Crystals of space group Fm-3m that contain bromine: band gaps

The table lists the band gaps of 12 crystals of space group Fm-3m that contain bromine, calculated with GLLB-SC in GPAW. Structural relaxation was carried out earlier with a separate method, PBE. The mean atomic mass follows from the formula alone and does not come from the calculations.

| crystal | mean atomic mass (u) | band gap (eV) |
|---|---|---|
| Cs2TlBiBr6 | 115.86 | 3.0 |
| CsTlBr3 | 115.40 | 0.9 |
| Tl3PBr6 | 112.35 | 1.3 |
| Cs2PtBr6 | 104.48 | 2.7 |
| Rb2PtBr6 | 93.94 | 2.4 |
| Cs2LiInBr6 | 86.70 | 3.5 |
| Rb2TeBr6 | 86.44 | 3.3 |
| Rb2SnBr6 | 85.45 | 2.9 |
| K2PtBr6 | 83.63 | 2.2 |
| K2CuBiBr6 | 83.01 | 1.9 |
| Rb2SeBr6 | 81.04 | 3.3 |
| K2SnBr6 | 75.15 | 2.7 |

We find no clear link between the mean atomic mass and the band gap in this set. Moving one element down its group gives the series K2PtBr6 2.2 eV, Rb2PtBr6 2.4 eV, Cs2PtBr6 2.7 eV, and the band gap grows at every step. For the 3 crystals that contain thallium, the mean band gap is 1.7 eV. The remaining crystals average 2.8 eV.

Not all crystals considered here are necessarily possible to make. Some exist only on paper, and calculations of this kind do not decide the question.